## Change in volume per atom, density of states near the Fermi level and distance to the site's neighbours calculated for point defects in crystals that contain tin

The table below lists the change in volume per atom, density of states near the Fermi level and distance to the site's neighbours of 9 point defects in crystals that contain tin, all calculated with HSE06 in the unnamed plane-wave code.

```
crystal	crystal structure	defect	change in volume (%)	DOS within 0.4 eV of the Fermi level (states/eV per atom)	mean distance to neighbours (Å)
RhSn2	I4/mcm	Bi-doped, cell of 24 atoms	1.1	0.3	3.25
CoSn2	I4/mcm	25% Sb	0.3	0.4	3.12
Pt2Sn3	P6_3/mmc	4.17% Al	-0.9	0.3	2.97
Ti2Sn	P6_3/mmc	6.25% Sb	-0.1	0.5	2.91
Au5Sn	R32	25% Rh	-2.1	0.3	2.89
Mo3Sn	Pm-3n	Ga-doped, cell of 32 atoms	-1.1	0.4	2.77
LaNiAuSn2	Cmme	Sb-doped, cell of 30 atoms	0.0	0.3	2.75
IrSn2	fluorite	Co-doped, cell of 24 atoms	-1.2	0.4	2.67
Sn	diamond	Ni-doped, cell of 32 atoms	-2.4	0.2	2.48
```

The smallest distance to the site's neighbours is found for Ni-doped Sn (2.48 Å), the largest distance to the site's neighbours for Bi-doped RhSn2 (3.25 Å). Moving to entries with a larger distance to the site's neighbours, one usually finds that the change in volume per atom is larger as well.

An exception is Pt2Sn3 with 4.17% Al: its distance to the site's neighbours (2.97 Å) is larger than that of Sb-doped LaNiAuSn2 (2.75 Å), yet its change in volume per atom, -0.9 %, is smaller than that of Sb-doped LaNiAuSn2 (0.0 %). Close agreement in distance to the site's neighbours between Ti2Sn with 6.25% Sb (2.91 Å) and Au5Sn with 25% Rh (2.89 Å) is not matched by their change in volume per atom, which is -0.1 % and -2.1 %.